This table gives calculated values, not measured ones: the formation energy, volume per atom, minimum direct gap and density of 10 crystals of three elements, obtained with PBE+D3 in SIESTA.

```
crystal           formation energy (eV/atom)  volume per atom (Å³)  minimum direct gap (eV)  density (g/cm³)
ZnHgSe2 (P3m1)                        -0.437                  25.7                      0.2              6.8
ZnIn2S4 (R3m)                         -0.704                  23.2                      0.3              4.3
Bi2IBr (Cm)                           -0.703                  37.4                      0.3              6.9
Bi2SeO2 (R-3m)                        -0.733                  20.7                      1.4              8.5
MgSiN2 (R3m)                          -1.059                  11.0                      1.5              3.0
Li4PH (I4_1/a)                        -0.587                  13.6                      1.5              1.2
LaSbO4 (Pbcn)                         -2.297                  15.7                      2.7              5.7
LiAgF2 (R-3m)                         -2.054                  12.3                      3.0              5.2
Zn3CdF8 (Pm-3m)                       -2.337                  11.5                      3.4              5.6
Mg5ZnO6 (P4/mmm)                      -2.718                   9.6                      3.6              4.1
```

Mg5ZnO6 marks the lower end of the formation energy values with -2.718 eV/atom, and ZnHgSe2 the upper end with -0.437 eV/atom. In general, the minimum direct gap falls as the formation energy rises, although not in every case. Counter to this tendency, the minimum direct gap of Li4PH (1.5 eV) is larger than that of ZnIn2S4 (0.3 eV), even though the formation energy of Li4PH is higher (-0.587 eV/atom vs -0.704 eV/atom). The 3 crystals that contain oxygen have a mean formation energy of -1.916 eV/atom, the others a mean of -1.126 eV/atom.